This table brings together 6 crystals of space group Pmmm that contain nickel and reports their density, lattice parameter b and lattice parameter a, which we compute with LDA in Quantum ESPRESSO 7.5. Unlike the other columns, the mean atomic mass needs no calculation, since the formula fixes it.

```
crystal,density (g/cm³),b (Å),mean atomic mass (u),a (Å)
MnNiPdPt,13.461,3.762,103.78,3.607
Fe2CoNi2Pd3,10.528,3.708,75.91,3.571
Fe2Ni2Pd3Ir,12.290,3.766,92.57,3.567
MnCoNi2,9.480,3.527,57.81,2.387
Fe2NiPt,12.902,3.566,91.37,2.586
CoNi3Si8,5.082,5.297,38.31,3.766
```

MnCoNi2 has the smallest lattice parameter a of the set and CoNi3Si8 the largest, with 2.387 Å and 3.766 Å. The table shows a tendency for the lattice parameter a to increase along with the lattice parameter b. One exception involves Fe2Ni2Pd3Ir and MnNiPdPt. Although Fe2Ni2Pd3Ir has the larger lattice parameter b, with 3.766 Å against 3.762 Å, its lattice parameter a of 3.567 Å is smaller than that of MnNiPdPt, 3.607 Å. A mean lattice parameter a of 3.582 Å characterizes the 3 crystals that contain palladium, while the remaining crystals average 2.913 Å.

Some of these crystals exist only on paper, and calculations of this kind do not show whether all of them can be made.